## Crystals that contain gold: calculated band gaps

Here we compare 8 crystals that contain gold in terms of their band gaps. The values were computed with G0W0@PBE, using VASP 6.6.1. The geometries used here come from an earlier relaxation with PBE. Only the mean atomic mass is not a calculated quantity here. It is determined by the chemical formula.

| crystal | structure | mean atomic mass (u) | band gap (eV) |
|---|---|---|---|
| Li7AgAuN3 | R3m | 33.0 | 0.7 |
| InAu7O4 | C2/m | 129.8 | 0.8 |
| NbAu3Se2S2 | Cmm2 | 113.2 | 0.9 |
| AlAuO2 | R-3m | 64.0 | 1.6 |
| AlAuAsI | R3m | 106.4 | 1.7 |
| AlAuAsCl | R3m | 83.6 | 1.8 |
| RbAu3Se2 | P-3m1 | 139.1 | 2.4 |
| YAuO2 | P6_3/mmc | 79.5 | 3.8 |

The band gap spans a range from 0.7 eV for Li7AgAuN3 to 3.8 eV for YAuO2. Knowing the band gap of a crystal here tells us little about its mean atomic mass, since the two do not appear to be related in any clear way.